# Point defects in crystals that contain nitrogen: maximum atomic spin moment, maximum gap near the Fermi level and change in volume per atom

We report here the maximum atomic spin moment, maximum gap near the Fermi level and change in volume per atom of 6 point defects in crystals that contain nitrogen, as calculated at the PBEsol level in VASP 6.6.1.

| crystal | crystal structure | defect | max. spin moment of an atom (μB) | max. gap near the Fermi level (eV) | change in volume (%) |
|---|---|---|---|---|---|
| GaAl3N4 | Cm | Cd-doped, cell of 32 atoms | 0.18 | 2.737 | 2.32 |
| SiN2 | Pa-3 | Se-doped, cell of 24 atoms | 0.28 | 2.590 | 8.97 |
| ScAl2GaN4 | Pm | Si-doped, cell of 32 atoms | 0.20 | 2.552 | −0.37 |
| Si3N4 | Fd-3m | 3.12% C | 0.25 | 2.467 | 0.60 |
| Li4NCl | C2/m | Mn-doped, −1.5% biaxial strain in the (10-10) plane, cell of 24 atoms | 3.25 | 0.498 | 0.34 |
| Sr2ZnN2 | I4/mmm | Bi-doped, cell of 25 atoms | 0.20 | 0.236 | −0.99 |

A larger maximum gap near the Fermi level is, on the whole, accompanied by a larger change in volume per atom. This tendency is not without exceptions. Cd-doped GaAl3N4 has a larger maximum gap near the Fermi level than Se-doped SiN2 (2.737 eV against 2.590 eV), yet its change in volume per atom is smaller (2.32 % against 8.97 %). The maximum gap near the Fermi level of Se-doped SiN2 (2.590 eV) is close to that of Si-doped ScAl2GaN4 (2.552 eV), whereas their changes in volume per atom differ appreciably (8.97 % and −0.37 %).